### Calculated densities of crystals of space group P6_3/mmc

The table below gives the calculated densities of 8 crystals of space group P6_3/mmc, obtained with r2SCAN in the unnamed code. The mean atomic mass column is derived from the formula and is not a result of the runs.

```
crystal  density (g/cm³)  mean atomic mass (u)
Pd                 11.82                   106
Mn                  8.36                    55
Yb                  8.13                   173
Zr                  6.42                    91
Ti2O                5.07                    37
Ti4AlC3             4.38                    32
CaTi2               3.38                    45
Si                  2.31                    28
```

Pd has the highest density in the table (11.82 g/cm³), and Si the lowest density (2.31 g/cm³). On the whole, the mean atomic mass is higher where the density is higher.

The tendency does not hold for Pd against Yb: the density is higher for Pd (11.82 g/cm³ against 8.13 g/cm³), whereas its mean atomic mass is lower (106 u against 173 u). More room per atom explains it: Yb has 35.4 Å³ and Pd only 14.9 Å³, so Yb is less dense in spite of its heavier atoms. The 3 crystals that contain titanium have a mean density of 4.28 g/cm³, against 7.41 g/cm³ for the rest.